**Defect formation energy and maximum shift of a host atom in a set of point defects in crystals that contain cadmium**

The table below gives the defect formation energy and maximum shift of a host atom of 10 point defects in crystals that contain cadmium, calculated with PET-OMat-S+D3(BJ) in UPET 0.3.1.

\begin{tabular}{lrrrr}
\hline
crystal & crystal structure & defect & defect formation energy (eV) & max. shift of a host atom (Å) \\
\hline
Zn2In2CdO6 & R3m & Zn-on-In antisite (5-fold site), cell of 44 atoms & 0.8 & 0.1 \\
CdTe & wurtzite & Cd-on-Te antisite, cell of 36 atoms & 3.6 & 0.1 \\
Cd5HgS6 & Cm & Cd vacancy (site 1 of 5), cell of 23 atoms & 3.9 & 0.2 \\
CdPbI4 & R-3m & I vacancy (next to 3 Cd), cell of 23 atoms & 2.7 & 0.3 \\
Cd6SeS5 & Cm & Cd vacancy (site 3 of 6), cell of 23 atoms & 3.9 & 0.3 \\
Zn3CdS4 & P3m1 & S vacancy (site 2 of 4), cell of 31 atoms & 3.9 & 0.6 \\
Mg2ZnCdO4 & Cm & Mg vacancy (site 2 of 2), cell of 31 atoms & 8.1 & 0.7 \\
CdHgTeS & P3m1 & S vacancy, cell of 35 atoms & 2.3 & 0.7 \\
MgZn2CdO4 & Pm & Mg vacancy, cell of 31 atoms & 8.1 & 1.0 \\
Mg2Zn3CdO6 & R3 & Mg interstitial, cell of 25 atoms & 0.7 & 2.2 \\
\hline
\end{tabular}

Knowing the defect formation energy of a crystal here says little about its maximum shift of a host atom. On average, the maximum shift of a host atom is 1.3 Å for the 3 crystals that contain magnesium, and 0.3 Å for the rest.